# Fermi velocity, mean nearest-neighbour distance, formation energy and density across crystals of space group P3m1

The table below lists 9 crystals of space group P3m1 with their Fermi velocity, mean nearest-neighbour distance, formation energy and density, all calculated with rev-vdW-DF2 in VASP 6.6.1.

\begin{tabular}{lrrrr}
\hline
crystal & mean Fermi velocity (×10⁵ m/s) & mean nearest-neighbour distance (Å) & formation energy (eV/atom) & density (g/cm³) \\
\hline
HfTeSe & 3.861 & 2.74 & -1.078 & 7.8 \\
SiSbBr & 4.512 & 2.75 & -0.013 & 4.8 \\
SiPI & 3.451 & 2.54 & -0.085 & 4.3 \\
ZnGeSe & 7.601 & 2.69 & -0.076 & 6.0 \\
TlAuAsCl & 3.064 & 2.68 & -0.141 & 6.8 \\
Cr2PI & 1.376 & 2.38 & 0.128 & 5.5 \\
SiSbCl & 4.116 & 2.72 & -0.034 & 4.0 \\
SnTeSe & 7.237 & 2.93 & -0.194 & 6.5 \\
SiSbI & 5.620 & 2.82 & 0.048 & 5.3 \\
\hline
\end{tabular}

Crystals with a larger mean nearest-neighbour distance mostly have a higher Fermi velocity as well, although this is a tendency rather than a strict rule. An exception appears with SiSbBr and ZnGeSe. The Fermi velocity of SiSbBr is lower (4.512 ×10⁵ m/s, against 7.601 ×10⁵ m/s for ZnGeSe), even though SiSbBr has the larger mean nearest-neighbour distance (2.75 Å, against 2.69 Å).